Table of maximum atomic spin moment and maximum gap near the Fermi level for point defects in crystals that contain hydrogen

Below are 6 point defects in crystals that contain hydrogen with their maximum atomic spin moment and maximum gap near the Fermi level. The values come from calculations with PBE+D3(BJ), run in VASP. All structures had been relaxed with PBEsol first. That is a different method from the one used here.

<table>
<tr><th>crystal</th><th>crystal structure</th><th>defect</th><th>max. spin moment of an atom (μB)</th><th>max. gap near the Fermi level (eV)</th></tr>
<tr><td>CsHSO4</td><td>P2_1/c</td><td>N-doped, cell of 28 atoms</td><td>0.517</td><td>4.442</td></tr>
<tr><td>LiH2BrO</td><td>Cmcm</td><td>Se-doped, cell of 40 atoms</td><td>0.457</td><td>3.533</td></tr>
<tr><td>Al2H2SO3</td><td>–</td><td>Al vacancy (4-fold site), sheet, cell of 31 atoms</td><td>0.210</td><td>2.586</td></tr>
<tr><td>Rb4HCl3</td><td>P4/mmm</td><td>Se-doped, cell of 32 atoms</td><td>0.313</td><td>3.337</td></tr>
<tr><td>LiH</td><td>R-3m</td><td>H vacancy, −2.4% biaxial strain in the (111) plane, cell of 53 atoms</td><td>0.033</td><td>1.758</td></tr>
<tr><td>NaAlH2CO5</td><td>Imma</td><td>P-doped, cell of 40 atoms</td><td>0.344</td><td>2.475</td></tr>
</table>

Crystals with a larger maximum atomic spin moment mostly have a larger maximum gap near the Fermi level. One exception is P-doped NaAlH2CO5. It has a larger maximum atomic spin moment than the Al vacancy in Al2H2SO3 (0.344 μB against 0.210 μB), but a smaller maximum gap near the Fermi level (2.475 eV against 2.586 eV).